In the following table, 12 films with (110) faces are compared by their mean nearest-neighbour distance and surface energy, each value calculated with PET-OMAD-S in UPET.

```
crystal       crystal structure    film  mean nearest-neighbour distance (Å)  surface energy (J/m²)
TiSnO4(110)              I4_1md   9.5 Å                                1.905                    1.0
Li3Cd(110)                Fm-3m   4.7 Å                                2.838                    0.6
Mo(110)                     bcc  20.1 Å                                2.675                    3.0
RuSi(110)             CsCl type   4.2 Å                                2.455                    1.9
BeTe(110)           zinc blende  17.8 Å                                2.407                    0.5
Ni2AgSn(110)            Heusler   4.3 Å                                2.578                    1.2
WMo6(110)                  C2/m  12.9 Å                                2.624                    3.2
Hf2ZnRe(110)            Heusler   4.6 Å                                2.647                    1.9
ZnTe(110)           zinc blende  17.3 Å                                2.605                    0.3
GaP(110)            zinc blende   9.7 Å                                2.333                    0.9
InAgS2(110)               I-42d   8.2 Å                                2.434                    0.4
VMn(110)              CsCl type   4.0 Å                                2.324                    3.0
```

Judging from these values, mean nearest-neighbour distance and surface energy are not related in any evident manner. The mean nearest-neighbour distance spans from 1.905 Å for TiSnO4(110) up to 2.838 Å for Li3Cd(110). Close in mean nearest-neighbour distance (2.333 Å and 2.324 Å), the crystals GaP(110) and VMn(110) are far apart in surface energy, at 0.9 J/m² and 3.0 J/m².